### Numerical results for crystals that contain niobium: elastic constant C12 and density

The following table holds the elastic constant C12 and density of 8 crystals that contain niobium. The values come from calculations in SIESTA 5.4.2 with PW91. The column of mean atomic mass is derived from the formula alone.

| crystal | mean atomic mass (u) | C12 (GPa) | density (g/cm³) |
|---|---|---|---|
| TaNbC2 (P4/mmm) | 74 | 228.6 | 10.952 |
| NbMoN2 (P-6m2) | 54 | 216.0 | 8.551 |
| NbH2 (fluorite) | 32 | 131.1 | 6.644 |
| NbC (rock salt) | 52 | 121.5 | 7.687 |
| Nb3Si (Pm-3n) | 77 | 112.5 | 7.579 |
| LiNbO3 (R-3) | 30 | 94.2 | 4.284 |
| LiNbO3 (R3c) | 30 | 61.0 | 4.487 |
| Sr2NbSnO6 (P4/mmm) | 48 | 38.5 | 5.663 |

Of all entries, TaNbC2 has the highest elastic constant C12 (228.6 GPa) and Sr2NbSnO6 the lowest elastic constant C12 (38.5 GPa). In most cases, a higher elastic constant C12 goes with a higher density. The tendency does not hold for LiNbO3 (R-3) compared with Sr2NbSnO6. Although the elastic constant C12 of LiNbO3 (R-3) is higher, at 94.2 GPa against 38.5 GPa, its density of 4.284 g/cm³ is lower than the 5.663 g/cm³ of Sr2NbSnO6. Averaged over the 3 crystals that contain oxygen, the elastic constant C12 is 64.6 GPa. For the remaining crystals it is 161.9 GPa.